**Table of formation energy and band gap for crystals of space group P6_3mc**

Calculations with PBE in Quantum ESPRESSO gave the formation energy and band gap shown below for 7 crystals of space group P6_3mc. The column for mean atomic mass follows directly from each formula and involves no calculation of the crystal.

| crystal | formation energy (eV/atom) | mean atomic mass (u) | band gap (eV) |
|---|---|---|---|
| SrCaMg4 | -0.1055 | 37.49 | 0.000 |
| TiNbAlC | -0.6919 | 44.94 | 0.000 |
| VSiC2 | 0.0711 | 25.76 | 0.000 |
| SiC3 | 0.4300 | 16.03 | 2.021 |
| Mg2Ti3O8 | -2.9356 | 24.63 | 2.738 |
| Mg2Zr3O8 | -3.0816 | 34.64 | 4.066 |
| Mg2Hf3O8 | -3.1447 | 54.77 | 4.506 |

The formation energy and the band gap tend to move in opposite directions. Where the formation energy is higher, the band gap is mostly smaller. One exception is SiC3 against SrCaMg4: SiC3 has the higher formation energy (0.4300 eV/atom against -0.1055 eV/atom), yet its band gap is larger (2.021 eV against 0.000 eV). The 3 crystals that contain oxygen have a mean band gap of 3.770 eV. The others average 0.505 eV.